### Crystals that contain indium: shear modulus, volume per atom and density

For 9 crystals that contain indium, I calculated the shear modulus, volume per atom and density with MACE-MPA-0, using MACE. The values are collected below.

| crystal | shear modulus (GPa) | volume per atom (Å³) | density (g/cm³) |
|---|---|---|---|
| Y4Sc2AlInN8 (P1) | 97 | 13.27 | 5.47 |
| AlGaInSbAs2 (C2) | 26 | 27.40 | 4.88 |
| Al3InCd2O8 (Cm) | 47 | 11.76 | 5.53 |
| La2ScInO6 (P2_1/c) | 67 | 13.96 | 6.35 |
| In2PN (P3m1) | 29 | 20.61 | 5.53 |
| AlGaIn2Sb4 (P-4m2) | 21 | 32.83 | 5.14 |
| Sc3GaIn2N6 (C2/m) | 110 | 11.76 | 6.10 |
| GaIn3Sb4 (Amm2) | 19 | 34.49 | 5.42 |
| Sc3Ga2InN6 (R3) | 48 | 13.73 | 4.77 |

Of the crystals listed, Sc3GaIn2N6 has the highest shear modulus, at 110 GPa, while GaIn3Sb4 has the lowest, at 19 GPa. Crystals with a higher shear modulus tend to have a smaller volume per atom, although the trend is not strict. Compare La2ScInO6 with Al3InCd2O8. The shear modulus is 67 GPa for La2ScInO6 and 47 GPa for Al3InCd2O8, so it is higher for La2ScInO6, yet the volume per atom of La2ScInO6, 13.96 Å³, is larger than the 11.76 Å³ of Al3InCd2O8.